## Transverse speed of sound, density and Young's modulus across crystals of space group Fm-3m

The table lists transverse speed of sound, density and Young's modulus for 8 crystals of space group Fm-3m, calculated at the SevenNet-0 level with SevenNet 0.13.0. The mean atomic mass requires no calculation beyond the formula.

<table>
<tr><th>crystal</th><th>transverse speed of sound (km/s)</th><th>mean atomic mass (u)</th><th>density (g/cm³)</th><th>Young's modulus (GPa)</th></tr>
<tr><td>Sr2CuAsO6</td><td>2.991</td><td>40.97</td><td>5.78</td><td>135</td></tr>
<tr><td>MnW3</td><td>1.544</td><td>151.61</td><td>16.37</td><td>112</td></tr>
<tr><td>Ca6SnPbO2</td><td>2.545</td><td>59.84</td><td>4.33</td><td>71</td></tr>
<tr><td>Li3P</td><td>3.685</td><td>12.95</td><td>1.63</td><td>55</td></tr>
<tr><td>Sr6SnPbO2</td><td>1.968</td><td>88.36</td><td>5.21</td><td>52</td></tr>
<tr><td>Ba6SnPbO2</td><td>1.656</td><td>118.19</td><td>5.77</td><td>42</td></tr>
<tr><td>ZrV3</td><td>1.488</td><td>61.01</td><td>6.42</td><td>41</td></tr>
<tr><td>Cs2SiF6</td><td>1.068</td><td>45.32</td><td>3.64</td><td>11</td></tr>
</table>

Among these crystals, Li3P shows the highest transverse speed of sound and Cs2SiF6 the lowest, with 3.685 km/s and 1.068 km/s. Young's modulus and transverse speed of sound tend to increase together across the table. The trend does not hold for MnW3 and Li3P: with a higher Young's modulus (112 GPa against 55 GPa), MnW3 has a lower transverse speed of sound (1.544 km/s against 3.685 km/s). Along Ca6SnPbO2 2.545 km/s, Sr6SnPbO2 1.968 km/s, Ba6SnPbO2 1.656 km/s, each step down the group reduces the transverse speed of sound.